### Computed density and minimum direct gap of selected crystals of space group P3m1

Listed below are the calculated density and minimum direct gap of 6 crystals of space group P3m1. The calculations were done with PBE in VASP 6.6.1. The column with the mean atomic mass contains no calculated values. These follow from the formula of each crystal.

\begin{tabular}{lrrr}
\hline
crystal & density (g/cm³) & mean atomic mass (u) & minimum direct gap (eV) \\
\hline
Ga5In3N8 & 6.258 & 50.32 & 0.21 \\
Cd5HgSe4S2 & 5.504 & 95.22 & 0.26 \\
Cd3Se2S & 5.113 & 87.87 & 0.55 \\
Zn3Sn5SeS7 & 3.826 & 68.32 & 0.65 \\
Sr2PH & 2.877 & 51.81 & 1.67 \\
Al2CS & 2.586 & 24.51 & 2.19 \\
\hline
\end{tabular}

Ranking the crystals by density gives exactly the reverse of their order by minimum direct gap. Averaged over the 3 crystals that contain selenium, the minimum direct gap is 0.49 eV. For the others, the mean is 1.36 eV. The densities here are likely slightly too low, because PBE usually gives volumes slightly larger than measured.